## Table: effective hole mass, band gap and effective electron mass of crystals that contain magnesium

The table below lists 8 crystals that contain magnesium with their effective hole mass, band gap and effective electron mass. All values were calculated with MS2 in VASP 6.6.1. The crystal structures had been relaxed with PBE before these calculations.

| crystal | structure | hole mass (mₑ) | band gap (eV) | electron mass (mₑ) |
|---|---|---|---|---|
| MgSiN2 | Pna2_1 | 1.4 | 4.3 | 0.34 |
| Mg4SiGeO8 | P3m1 | 3.7 | 4.1 | 0.40 |
| Mg5ZnO6 | P2/m | 1.2 | 3.6 | 0.32 |
| LiMg6GaO8 | P4/mmm | 1.4 | 2.7 | 0.42 |
| Mg5HgO6 | P2/m | 1.1 | 1.5 | 0.29 |
| Mg2Zn5CdSe8 | R3m | 0.5 | 1.4 | 0.13 |
| MgZnCd2Te4 | Cm | 0.3 | 1.3 | 0.11 |
| MgZn2CdO4 | Amm2 | 0.5 | 0.8 | 0.18 |

- The band gap is largest for MgSiN2 (4.3 eV) and smallest for MgZn2CdO4 (0.8 eV).
- In most cases, the crystal with the larger effective hole mass also has the larger band gap.
- An exception: Mg4SiGeO8 has an effective hole mass of 3.7 mₑ and MgSiN2 one of 1.4 mₑ, so the effective hole mass of Mg4SiGeO8 is larger. Even so, the band gap of Mg4SiGeO8 (4.1 eV) is smaller than that of MgSiN2 (4.3 eV).
- The 3 crystals that contain cadmium have a mean band gap of 1.2 eV, while the others average 3.2 eV.